Minimum optical phonon frequency and maximum zone-centre phonon frequency without LO shift for crystals that contain niobium

The table below gives the minimum optical phonon frequency and maximum zone-centre phonon frequency without LO shift of 19 crystals that contain niobium, which I calculated with PET-OMat-S in UPET.

```
crystal	structure	min. optical phonon at Γ (cm⁻¹)	max. phonon at Γ, no LO shift (cm⁻¹)
TaNb3Si8	C222	142	410.42
ZrNb2CN2	I4/mmm	139	645.49
Nb3Al5	Pmmm	136	351.67
Nb5VN3	Cm	133	586.47
Ti2TaNbAl12	Pmmm	131	350.72
TaNb3Co12	P4/mmm	124	247.61
TiNbAl2Ru4	Pmm2	114	354.14
TaNbAl2O8	Cm	106	919.34
NbW4	I4/mmm	105	244.77
Nb2W2C3	I4/mmm	102	697.74
Ta7NbC8	C2/m	81	652.24
HfTa2Nb2N5	R3m	68	536.40
HfNbAl3C4	P-6m2	57	818.65
TaNb4N5	I4/mmm	35	567.33
BaNbCrPbO6	F-43m	-36	761.90
Ta2NbMoC4	R3m	-60	649.61
NbNiSi2Ge2	C2	-63	340.85
Mg2Nb	Fddd	-108	290.67
Ta3NbP4	Pmmm	-148	377.47
```

The minimum optical phonon frequency is highest for TaNb3Si8 and lowest for Ta3NbP4. The maximum zone-centre phonon frequency without LO shift and the minimum optical phonon frequency do not follow each other in any clear way here. Ta7NbC8 and Ta2NbMoC4 have nearly the same maximum zone-centre phonon frequency without LO shift (652.24 cm⁻¹ and 649.61 cm⁻¹) but clearly different minimum optical phonon frequency (81 cm⁻¹ and -60 cm⁻¹). I report imaginary phonon frequencies with a minus sign in the table. A structure with such a mode is not stable in this form. Calculations of this kind do not show whether all of these crystals can be made, and some of them exist only on paper.